The values of band gaps shown here for 10 crystals of space group P-6m2 come from HSE06@PBE calculations carried out in GPAW. Structures were not relaxed in these runs but taken from a prior relaxation with r2SCAN. The mean atomic mass was worked out from the formula of each crystal, not from the calculations.

```
crystal,band gap (eV),mean atomic mass (u)
CsCdHCO3,2.3,43.76
RbCdHCO3,2.6,36.98
Ca5ZnO6,3.8,30.15
Cs6IClO2,3.2,99.18
Sr2IBrCl2,3.9,75.49
Sr2ICl3,3.9,68.08
Al2GaInN4,2.5,36.82
SiCO4,7.4,17.35
KCdHCO3,2.8,30.36
La2LuAlO6,4.9,57.58
```

In this set, CsCdHCO3 has the smallest band gap, at 2.3 eV, and SiCO4 the largest band gap, at 7.4 eV. Across these crystals, the mean atomic mass and the band gap do not appear to be related in any obvious way. The series KCdHCO3 2.8 eV, RbCdHCO3 2.6 eV, CsCdHCO3 2.3 eV changes a single element down a group, and the band gap falls with each step.